## Crystals of four elements: mean nearest-neighbour distance and density

For 10 crystals of four elements, the mean nearest-neighbour distance and density were calculated with RPBE. The calculations were run in SIESTA, and the results are collected in the table below. Mean atomic masses are taken from the formula of each crystal.

| crystal | structure | mean nearest-neighbour distance (Å) | density (g/cm³) | mean atomic mass (u) |
|---|---|---|---|---|
| Ta2NbVO10 | Pm | 1.84 | 5.6 | 47.55 |
| BaSrHf2O6 | P4/mmm | 2.28 | 7.6 | 67.79 |
| Zn2CdHgSe4 | P3m1 | 2.60 | 5.5 | 94.96 |
| Ba2HfTiO6 | Fm-3m | 2.21 | 7.0 | 59.70 |
| ZnCd5Se5S | Pm | 2.62 | 5.1 | 87.86 |
| Ca2AlAuO4 | P4/mmm | 2.20 | 5.5 | 46.01 |
| ZnHgTeSe | R3m | 2.64 | 6.2 | 118.14 |
| Y2NiPtSb2 | P-4m2 | 2.81 | 8.0 | 112.52 |
| HgSiCS | P3m1 | 2.11 | 6.8 | 68.19 |
| Ba2ZrHfO6 | I4/m | 2.30 | 6.9 | 64.04 |

The mean nearest-neighbour distance ranges from 1.84 Å for Ta2NbVO10 to 2.81 Å for Y2NiPtSb2. In general, the mean nearest-neighbour distance rises with the mean atomic mass, though not in every case. HgSiCS and Ba2HfTiO6 run against this tendency. HgSiCS has the higher mean atomic mass (68.19 u against 59.70 u), yet its mean nearest-neighbour distance is smaller (2.11 Å against 2.21 Å).